# Table: volume per atom, elastic constant C33, elastic constant C44 and elastic constant C11 of crystals of space group R-3m

For 9 crystals of space group R-3m, the table lists volume per atom, elastic constant C33, elastic constant C44 and elastic constant C11. These are calculated values, obtained with PBE+D3(BJ) in the unnamed plane-wave code.

| crystal | volume per atom (Å³) | C33 (GPa) | C44 (GPa) | C11 (GPa) |
|---|---|---|---|---|
| AlP | 20.8 | 181.8 | 34.4 | 143.4 |
| MnPbI4 | 36.5 | 23.0 | 6.3 | 34.0 |
| InP | 25.7 | 140.1 | 24.8 | 101.2 |
| ZnCl2 | 21.4 | 23.4 | 4.8 | 75.0 |
| Nb2Mo2O11 | 15.7 | 34.3 | 21.0 | 145.5 |
| Bi3SbS6 | 25.0 | 39.1 | 23.0 | 96.7 |
| ZnPbI4 | 36.0 | 23.0 | 5.5 | 29.5 |
| Bi2Te2Se | 31.7 | 46.0 | 30.4 | 79.3 |
| Ta2W2O11 | 15.8 | 39.7 | 17.4 | 151.1 |

On the whole, crystals with a larger volume per atom have a lower elastic constant C11, though not without exceptions. Take InP and ZnCl2, which do not fit: the volume per atom of InP is larger (25.7 Å³, against 21.4 Å³ for ZnCl2), whilst its elastic constant C11 is higher (101.2 GPa, against 75.0 GPa). Of all the crystals here, MnPbI4 has the largest volume per atom (36.5 Å³) and Nb2Mo2O11 the smallest (15.7 Å³).